### Calculated densities of states near the Fermi level for crystals that contain mercury

I ran r2SCAN calculations in GPAW on 9 crystals that contain mercury to get their densities of states near the Fermi level. The table gives the results. I used structures relaxed with PBEsol as input for these calculations. The mean atomic mass is determined by the formula and is not a computed result.

<table>
<tr><th>crystal</th><th>structure</th><th>DOS within 0.2 eV of the Fermi level (states/eV per atom)</th><th>mean atomic mass (u)</th></tr>
<tr><td>LaHg5</td><td>P6/mmm</td><td>0.4</td><td>190</td></tr>
<tr><td>InHg</td><td>R-3m</td><td>0.4</td><td>158</td></tr>
<tr><td>Hg3As2</td><td>Pn-3m</td><td>0.4</td><td>150</td></tr>
<tr><td>Hg2AsBr</td><td>P3m1</td><td>0.1</td><td>139</td></tr>
<tr><td>Hg2SnTeSe2</td><td>Imm2</td><td>0.3</td><td>134</td></tr>
<tr><td>CdHgS2</td><td>P4/mmm</td><td>0.2</td><td>94</td></tr>
<tr><td>Ti3Hg</td><td>Pm-3n</td><td>0.7</td><td>86</td></tr>
<tr><td>Ca2MgHgPd</td><td>Imm2</td><td>0.5</td><td>82</td></tr>
<tr><td>HgGeB2C</td><td>Pmn2_1</td><td>0.2</td><td>61</td></tr>
</table>

Knowing the density of states near the Fermi level of a crystal in this table tells me little about its mean atomic mass. The highest density of states near the Fermi level here belongs to Ti3Hg, at 0.7 states/eV per atom. At the other end is Hg2AsBr, with 0.1 states/eV per atom.